Calculations with PET-OMat-S in UPET 0.3.1 yielded the volume per atom and elastic constant C33 of 18 crystals of space group R3m that contain phosphorus, which are listed below.

| crystal | volume per atom (Å³) | C33 (GPa) |
|---|---|---|
| In5As3P2 | 28.3 | 102 |
| In4Sb2PN | 28.3 | 93 |
| Ga4InSb3P2 | 27.4 | 107 |
| In5AsP4 | 27.1 | 109 |
| Ga5Sb3AsP | 26.9 | 107 |
| In7AsP6 | 26.9 | 110 |
| In4AsP2N | 24.5 | 128 |
| Ga5Sb2P3 | 24.4 | 117 |
| Ga5As4P | 23.2 | 131 |
| Ga3In2P5 | 23.1 | 142 |
| Ga5AsP4 | 21.4 | 153 |
| Al5AsP4 | 21.4 | 158 |
| ZnSiAsP | 21.0 | 140 |
| BSbP2 | 19.7 | 37 |
| ZnIrP2 | 19.3 | 119 |
| Ga7P5N2 | 18.2 | 197 |
| Zr2Co2SbP | 17.1 | 247 |
| B4AsPN2 | 9.3 | 532 |

Crystals with a larger volume per atom tend to have a lower elastic constant C33. An exception is In4AsP2N: its volume per atom (24.5 Å³) is larger than that of BSbP2 (19.7 Å³), yet its elastic constant C33 (128 GPa) is higher than that of BSbP2 (37 GPa). Those 4 crystals that contain nitrogen show a mean elastic constant C33 of 238 GPa, whereas the others show 127 GPa. Among the crystals considered, B4AsPN2 has the highest elastic constant C33 (532 GPa) and BSbP2 the lowest (37 GPa). In the series Al5AsP4 158 GPa, Ga5AsP4 153 GPa, In5AsP4 109 GPa, the elastic constant C33 decreases consistently as one element moves down its group.

Calculations of this kind do not establish whether all of these crystals can be made, and some of them exist only on paper.